# Carbon vacancies and their calculated outward shift of the neighbours, maximum shift of a host atom and defect formation energy

The following table reports the outward shift of the neighbours, maximum shift of a host atom and defect formation energy of 15 carbon vacancies. All values were computed at the PBEsol level with VASP.

\begin{tabular}{lrrrrr}
\hline
crystal & crystal structure & defect & mean outward shift of neighbours (Å) & max. shift of a host atom (Å) & defect formation energy (eV) \\
\hline
SiC & zinc blende & C vacancy, cell of 53 atoms & 0.02 & 0.02 & 4.282 \\
TaNbC & P3m1 & C vacancy, cell of 26 atoms & 0.04 & 0.05 & 3.016 \\
TiTa3Nb2C3 & Cm & C vacancy (next to 1 Nb and 5 Ta), cell of 26 atoms & 0.00 & 0.13 & 2.874 \\
W4MoC5 & Cm & C vacancy (site 5 of 5), cell of 29 atoms & 0.02 & 0.04 & 2.742 \\
Ta6C2N & P312 & C vacancy (site 1 of 2), cell of 26 atoms & -0.01 & 0.03 & 2.565 \\
TiSi5C6 & P3m1 & C vacancy (site 1 of 6), cell of 47 atoms & -0.04 & 0.22 & 2.148 \\
ZrHfC2 & P4/nmm & C vacancy (next to 5 Hf and 1 Zr), cell of 31 atoms & 0.07 & 0.07 & 1.413 \\
ZrHf4C5 & R-3m & C vacancy (site 3 of 3), cell of 29 atoms & 0.10 & 0.10 & 1.145 \\
ZrTa4C5 & R-3m & C vacancy (site 3 of 3), cell of 39 atoms & 0.05 & 0.05 & 0.533 \\
Si9SnC2 & Cm & C vacancy (next to 4 Si), cell of 35 atoms & -0.19 & 1.40 & 0.499 \\
Nb2W2C3 & I4/mmm & C vacancy (next to 4 Nb and 2 W), cell of 34 atoms & -0.02 & 0.15 & 0.487 \\
B4C & R-3m & C vacancy (2-fold site), cell of 29 atoms & 0.25 & 0.25 & 0.472 \\
Si5C3 & Pm & C vacancy (site 2 of 3), cell of 31 atoms & -0.16 & 1.03 & 0.237 \\
CrCS & Pmn2\_1 & C vacancy, cell of 23 atoms & -1.25 & 1.26 & -1.085 \\
Al3InC3 & P-6m2 & C vacancy (4-fold site), cell of 27 atoms & 0.14 & 0.29 & -1.280 \\
\hline
\end{tabular}

Among the crystals considered, the C vacancy in SiC has the highest defect formation energy (4.282 eV) and the C vacancy in Al3InC3 the lowest (−1.280 eV). The data indicate an inverse tendency: where the defect formation energy is higher, the maximum shift of a host atom is mostly smaller. An exception is the C vacancy in TiTa3Nb2C3: its defect formation energy (2.874 eV) is higher than that of the C vacancy in ZrTa4C5 (0.533 eV), yet its maximum shift of a host atom (0.13 Å) is larger than that of the C vacancy in ZrTa4C5 (0.05 Å). The trend is also broken by the C vacancy in Si9SnC2 relative to the C vacancy in Al3InC3: despite a higher defect formation energy (0.499 eV versus −1.280 eV), the C vacancy in Si9SnC2 shows a maximum shift of a host atom of 1.40 Å, which is larger than the 0.29 Å of the C vacancy in Al3InC3. The energies of the neutral defects studied here correspond to the exchange of atoms with the pure elements.